# Table of density and formation energy for crystals of space group Pm

This table lists the density and formation energy of 13 crystals of space group Pm. All values were calculated with r2SCAN in the unnamed plane-wave code.

```
crystal        density (g/cm³)  formation energy (eV/atom)
AlGa2InP4                3.884                     -0.5172
Ga4SbAsP2                4.869                     -0.3661
ZrTi3Al3Ga               4.787                     -0.4616
YMgGaSnN4                5.214                     -0.7467
NiPt3SiGe3              12.035                     -0.4711
Ti2NiPdSi4               5.512                     -0.4258
AlGaIn2O6                6.271                     -2.2465
Ti3CoNi4Si4              6.114                     -0.7052
Li2YSbTe3Se              5.127                     -1.1051
Cd3Ni2AgPtSn3            9.609                     -0.1197
SiGe6Sn                  5.072                      0.0621
Si3SnPbC3                5.754                      0.2614
Ni2Pt2Si3Ge              9.893                     -0.5147
```

The formation energy spans a range from -2.2465 eV/atom for AlGaIn2O6 to 0.2614 eV/atom for Si3SnPbC3. In this table, the formation energy and the density show no clear relation. Among the crystals that contain aluminium, 3 in all, the mean formation energy is -1.0751 eV/atom. Among the others it is -0.4131 eV/atom. Here is a pair with almost the same formation energy: AlGa2InP4 at -0.5172 eV/atom, Ni2Pt2Si3Ge at -0.5147 eV/atom. The density tells them apart. It is 3.884 g/cm³ for AlGa2InP4 and 9.893 g/cm³ for Ni2Pt2Si3Ge.

Keep in mind that these calculations do not show whether every crystal here can be made. Some of them exist only on paper.